For 6 films that contain germanium, the maximum atomic spin moment and surface energy below were calculated with PBEsol using Quantum ESPRESSO 7.5.

<table>
<tr><th>crystal</th><th>crystal structure</th><th>film</th><th>max. spin moment of an atom (μB)</th><th>surface energy (J/m²)</th></tr>
<tr><td>Mn2IrGe(110)</td><td>F-43m</td><td>6.2 Å</td><td>3.4</td><td>2.1</td></tr>
<tr><td>Mn3Ge(111)</td><td>Cu3Au type</td><td>10.4 Å</td><td>2.0</td><td>2.1</td></tr>
<tr><td>VCo6Ge6(10-11)</td><td>P6/mmm</td><td>11.2 Å</td><td>1.2</td><td>1.8</td></tr>
<tr><td>LaCoAgGe2(100)</td><td>I-4m2</td><td>8.4 Å</td><td>1.0</td><td>1.2</td></tr>
<tr><td>MnCoGe(11-20)</td><td>P6_3/mmc</td><td>8.0 Å</td><td>2.8</td><td>1.9</td></tr>
<tr><td>FeGe(10-10)</td><td>P6/mmm</td><td>15.6 Å</td><td>1.8</td><td>1.6</td></tr>
</table>

- Mean surface energy: 2.0 J/m² for the 3 crystals that contain manganese, 1.5 J/m² for the rest.
- Crystals with a larger maximum atomic spin moment mostly have a higher surface energy.
- MnCoGe(11-20) and Mn3Ge(111) run against the tendency. MnCoGe(11-20) has the larger maximum atomic spin moment, 2.8 μB against 2.0 μB, yet the lower surface energy, 1.9 J/m² against 2.1 J/m².